**Films with (111) faces that contain niobium, work function and density of states near the Fermi level**

For 10 films with (111) faces that contain niobium, the table gives the work function and density of states near the Fermi level as calculated with PBEsol in GPAW.

```
crystal	crystal structure	film	work function (eV)	DOS within 0.2 eV of the Fermi level (states/eV per atom)
Nb2Mo7(111)	–	8 Å, Nb at the surface	3.6	0.835
Nb2Mo9(111)	–	10 Å, Nb at the surface	3.7	1.016
Nb(111)	–	8 Å, Nb at the surface	3.8	1.296
Ta2Nb7(111)	–	8 Å, Ta at the surface	3.9	1.250
Nb7Ag2(111)	–	8 Å, Ag at the surface	4.2	1.000
Nb7Mo2(111)	–	8 Å, Mo at the surface	4.3	1.007
Nb3Sn(111)	–	7 Å, Sn at the surface	4.7	1.301
Nb9Zn2Sn(111)	–	7 Å, Zn at the surface	4.7	1.407
NbCo3(111)	Cu3Au type	4.1 Å	4.8	1.947
Nb9Ga2Sn(111)	–	7 Å, Ga at the surface	4.8	1.316
```

In most cases, a crystal whose density of states near the Fermi level is higher also has a larger work function. Compare Nb(111) with Nb7Mo2(111): the density of states near the Fermi level is 1.296 states/eV per atom and 1.007 states/eV per atom, so Nb(111) has the higher density of states near the Fermi level. The work function of Nb(111) (3.8 eV) is nevertheless smaller than that of Nb7Mo2(111) (4.3 eV). The same deviation also occurs for Nb2Mo9(111) and Nb7Ag2(111). With 1.016 states/eV per atom, Nb2Mo9(111) has the higher density of states near the Fermi level of the two (Nb7Ag2(111): 1.000 states/eV per atom), yet its work function of 3.7 eV is smaller than the 4.2 eV of Nb7Ag2(111). With density of states near the Fermi level values of 1.296 states/eV per atom and 1.316 states/eV per atom, Nb(111) and Nb9Ga2Sn(111) are nearly alike in this respect, yet their work function is 3.8 eV and 4.8 eV, respectively.